### Results for substitution energy, change in volume per atom and distance to the site's neighbours of antimony-doped crystals

In the table that follows, 10 antimony-doped crystals are listed together with their substitution energy, change in volume per atom and distance to the site's neighbours, as calculated with rVV10 in the unnamed code.

| crystal | crystal structure | defect | substitution energy (eV) | change in volume (%) | mean distance to neighbours (Å) |
|---|---|---|---|---|---|
| TaS2 | R-3m | Sb-doped, cell of 24 atoms | 3.3 | 4.05 | 2.62 |
| TaMo4Se10 | P1 | Sb-doped, cell of 30 atoms | 3.2 | 3.90 | 2.78 |
| W4Te7Se | P3m1 | Sb-doped, cell of 36 atoms | 2.7 | 2.73 | 2.99 |
| TiTe2 | CdI2 type | Sb-doped, cell of 27 atoms | 2.3 | 3.34 | 2.99 |
| Bi2S2O | Cmme | Sb-doped, cell of 30 atoms | 2.2 | 2.78 | 3.03 |
| GeSnBi4Te8 | C2/m | Sb-doped, cell of 28 atoms | 0.7 | −0.77 | 3.07 |
| Ge2As2Te5 | P-3m1 | Sb-doped, cell of 36 atoms | 0.4 | 0.94 | 3.10 |
| GeBiTe3 | P-31m | Sb-doped, cell of 30 atoms | 0.3 | −0.79 | 3.17 |
| GeBi2Te4 | R3m | Sb-doped, cell of 28 atoms | 0.3 | 1.45 | 3.00 |
| Pt5Te2Se8 | C2/m | Sb-doped, cell of 30 atoms | 0.0 | 0.75 | 2.69 |

Among the crystals listed, Sb-doped TaS2 has the highest substitution energy, at 3.3 eV, whereas the lowest substitution energy, 0.0 eV, belongs to Sb-doped Pt5Te2Se8. A tendency is seen for the change in volume per atom to increase with the substitution energy: crystals with a higher substitution energy mostly show a larger change in volume per atom. The tendency does not hold for Sb-doped GeSnBi4Te8 and Sb-doped GeBi2Te4. Here Sb-doped GeSnBi4Te8 has the higher substitution energy (0.7 eV, against 0.3 eV for Sb-doped GeBi2Te4), but its change in volume per atom, −0.77 %, is smaller than the 1.45 % found for Sb-doped GeBi2Te4. The defect energies refer to neutral defects, with atoms exchanged with the pure elements.